The table below lists minimum direct gaps for 15 crystals that contain silicon, calculated with PBEsol in Elk 10.4.9. Structural relaxation was done separately, with r2SCAN, before these runs. The mean atomic mass needs no calculation. It is fixed by the formula.

\begin{tabular}{lrrr}
\hline
crystal & structure & minimum direct gap (eV) & mean atomic mass (u) \\
\hline
SiO2 & Fd-3m & 5.536 & 20.0 \\
SiC & zinc blende & 4.458 & 20.0 \\
SiC & wurtzite & 3.862 & 20.0 \\
SiC & P-6m2 & 2.755 & 20.0 \\
HfSi2GeO8 & Immm & 2.525 & 36.3 \\
SnSiO4 & Cmmm & 2.149 & 35.1 \\
SiGe & zinc blende & 1.604 & 50.4 \\
ScAuSi & half-Heusler & 1.554 & 90.0 \\
Cd2SiSnP4 & I-4 & 1.068 & 61.9 \\
TiSiO4 & Cmmm & 1.013 & 23.3 \\
ZnSiP2 & P-4m2 & 0.729 & 38.9 \\
Si2Ge3Sn & Imm2 & 0.510 & 65.5 \\
SiGe & P-6m2 & 0.461 & 50.4 \\
Si4Ge3Sn & Pmm2 & 0.322 & 56.1 \\
Si2Sn & I-4m2 & 0.261 & 58.3 \\
\hline
\end{tabular}

In most pairs of crystals, the one with the larger minimum direct gap has the lower mean atomic mass. Compare ScAuSi and SiGe (P-6m2): ScAuSi has the larger minimum direct gap (1.554 eV, 0.461 eV), yet its mean atomic mass of 90.0 u is higher than that of SiGe (P-6m2), 50.4 u.